Debye temperature, mean nearest-neighbour distance and bulk modulus of crystals that contain arsenic

Below are 9 crystals that contain arsenic with their Debye temperature, mean nearest-neighbour distance and bulk modulus. The values come from calculations with PET-OMAD-S, run in UPET.

```
crystal           structure  elastic Debye temperature (K)  mean nearest-neighbour distance (Å)  bulk modulus (GPa)
Cd4Ge4As3P5              Cm                         224.25                                2.386                  60
Al2GaIn2SbAs4            Cm                         269.73                                2.508                  57
PdAsSe                P2_13                         272.50                                2.475                 103
LiCdAs         half-Heusler                         278.44                                2.700                  48
Al4GaSb4As               Cm                         283.05                                2.586                  53
AlGa2InAs4               Cm                         290.47                                2.470                  61
Ga2InAs2P              Imm2                         291.43                                2.418                  63
GaAs            zinc blende                         311.06                                2.453                  64
Lu2VAsO8              I-4m2                         405.97                                1.807                 109
```

The mean nearest-neighbour distance is largest for LiCdAs (2.700 Å) and smallest for Lu2VAsO8 (1.807 Å). Crystals with a higher bulk modulus mostly have a smaller mean nearest-neighbour distance. One exception is PdAsSe. It has a higher bulk modulus than Cd4Ge4As3P5 (103 GPa against 60 GPa), but a larger mean nearest-neighbour distance (2.475 Å against 2.386 Å).